Calculated values of band gap, electronic permittivity and volume per atom for 6 crystals that contain barium follow. Method: r2SCAN+D3(BJ)-ATM, program: unnamed code.

| crystal | band gap (eV) | electronic relative permittivity | volume per atom (Å³) |
|---|---|---|---|
| BaZrO3 (cubic perovskite) | 3.7 | 4.48 | 14.8 |
| Ba2ZrTiO6 (Fm-3m) | 2.8 | 5.13 | 13.6 |
| Ba2TiSnO6 (Fm-3m) | 3.4 | 4.86 | 13.3 |
| Ba2NbGaO6 (P4/mmm) | 1.0 | 4.98 | 13.2 |
| BaTiO3 (R3m) | 2.8 | 5.33 | 12.9 |
| BaTiO3 (Amm2) | 2.6 | 5.37 | 12.9 |

- As a rule, the entries with larger volumes per atom show lower electronic permittivities.
- The trend breaks for Ba2ZrTiO6 and Ba2TiSnO6. Although the volume per atom of Ba2ZrTiO6 is larger, at 13.6 Å³ against 13.3 Å³, its electronic permittivity of 5.13 is higher than the 4.86 of Ba2TiSnO6.
- The electronic permittivity is highest for BaTiO3 (Amm2) at 5.37 and lowest for BaZrO3 at 4.48.